# Oxygen-doped crystals and their calculated distance to the site's neighbours, density of states near the Fermi level and change in volume per atom

For 10 oxygen-doped crystals, the distance to the site's neighbours, density of states near the Fermi level and change in volume per atom were computed at the r2SCAN level with the unnamed plane-wave code. The results are collected in the table.

\begin{tabular}{lrrrrr}
\hline
crystal & crystal structure & defect & mean distance to neighbours (Å) & DOS within 0.4 eV of the Fermi level (states/eV per atom) & change in volume (\%) \\
\hline
ZrB2 & P6/mmm & O-doped, cell of 24 atoms & 2.03 & 0.16 & 1.879 \\
Hf3CN2 & C2/c & O-doped, cell of 36 atoms & 2.36 & 0.22 & 0.126 \\
HfN & rock salt & O-doped, cell of 54 atoms & 2.35 & 0.29 & 0.102 \\
HfTa3C4 & Pm-3m & O-doped, cell of 32 atoms & 2.37 & 0.29 & 0.182 \\
HfNb3C2N2 & P-6m2 & O-doped, cell of 32 atoms & 2.29 & 0.34 & 0.177 \\
Ti2AlC & P6\_3/mmc & O-doped, cell of 32 atoms & 2.11 & 0.39 & -1.005 \\
TiN & rock salt & O-doped, cell of 32 atoms & 2.22 & 0.40 & 0.347 \\
Nb4CN2 & I-4m2 & O-doped, cell of 35 atoms & 2.27 & 0.43 & -0.014 \\
Sc3InN & Pm-3m & O-doped, cell of 40 atoms & 2.25 & 0.49 & -0.153 \\
Sc2C & CdI2 type & O-doped, cell of 27 atoms & 2.28 & 0.78 & -2.018 \\
\hline
\end{tabular}

Among the crystals listed, O-doped Sc2C has the highest density of states near the Fermi level, at 0.78 states/eV per atom, and O-doped ZrB2 the lowest, at 0.16 states/eV per atom. Crystals with a higher density of states near the Fermi level tend to have a smaller change in volume per atom. An exception is formed by O-doped TiN and O-doped HfN: the density of states near the Fermi level of O-doped TiN (0.40 states/eV per atom) is higher than that of O-doped HfN (0.29 states/eV per atom), yet its change in volume per atom (0.347 %) is larger than that of O-doped HfN (0.102 %). O-doped Nb4CN2 and O-doped Ti2AlC also depart from the tendency. Although a higher density of states near the Fermi level is found for O-doped Nb4CN2 (0.43 states/eV per atom against 0.39 states/eV per atom), its change in volume per atom is larger, with −0.014 % against −1.005 % for O-doped Ti2AlC.